For 11 crystals that contain oxygen, band gaps were calculated with PBE0@PBE, using GPAW 26.7.0. The results are collected below. Structure relaxation had been done beforehand with r2SCAN. The mean atomic mass needs no calculation, since it follows from each formula.

| crystal | band gap (eV) | mean atomic mass (u) |
|---|---|---|
| Si3GeO8 (P312) | 7.422 | 23.7 |
| ZnCO3 (R-3c) | 6.678 | 25.1 |
| SiGeO4 (Cc) | 7.121 | 27.5 |
| K2HBrO (P2_1/m) | 6.060 | 35.0 |
| AlInO3 (Imma) | 4.105 | 38.0 |
| Rb2CO3 (P6_3/mcm) | 6.459 | 38.5 |
| ZrO2 (Pca2_1) | 6.596 | 41.1 |
| LuY3Al2O9 (P31m) | 6.389 | 42.6 |
| In2Ge2O7 (Fd-3m) | 3.766 | 44.3 |
| Ba3CaNb2O9 (P6_3/mmc) | 5.787 | 52.1 |
| InAgW2O8 (P2/c) | 4.658 | 59.9 |

Band gap and mean atomic mass mostly change in opposite directions, with larger band gaps going along with lower mean atomic masses. ZrO2 and K2HBrO go against this. ZrO2 has the larger band gap (6.596 eV against 6.060 eV), yet its mean atomic mass, 41.1 u, is higher than that of K2HBrO, 35.0 u. A mean band gap of 4.176 eV holds for the 3 crystals that contain indium. The rest average 6.564 eV.